Calculations with PBE, carried out in SIESTA, give the lattice parameter a and effective electron mass of the 10 crystals of space group P3m1 that contain selenium listed below.

| crystal | a (Å) | electron mass (mₑ) |
|---|---|---|
| Mg2Pb4SeS5 | 4.315 | 0.55 |
| ZnSnTeSe | 4.152 | 0.40 |
| ZnPbTeSe | 4.215 | 0.37 |
| Mg3CdSe2S2 | 4.191 | 0.21 |
| MgZnSe2 | 4.183 | 0.13 |
| Zn3CdSe2S2 | 4.022 | 0.13 |
| MgCd2Se3 | 4.328 | 0.11 |
| Zn2TeSe | 4.217 | 0.10 |
| Mg2Hg4SeS5 | 4.229 | 0.06 |
| Zn3HgSe4 | 4.128 | 0.06 |

Judging from these values, effective electron mass and lattice parameter a are not related in any evident manner. Averaged over the 6 crystals that contain zinc, the lattice parameter a is 4.153 Å. For the remaining crystals the mean is 4.266 Å. With 4.328 Å, MgCd2Se3 shows the largest lattice parameter a of the set, whereas Zn3CdSe2S2, at 4.022 Å, shows the smallest lattice parameter a.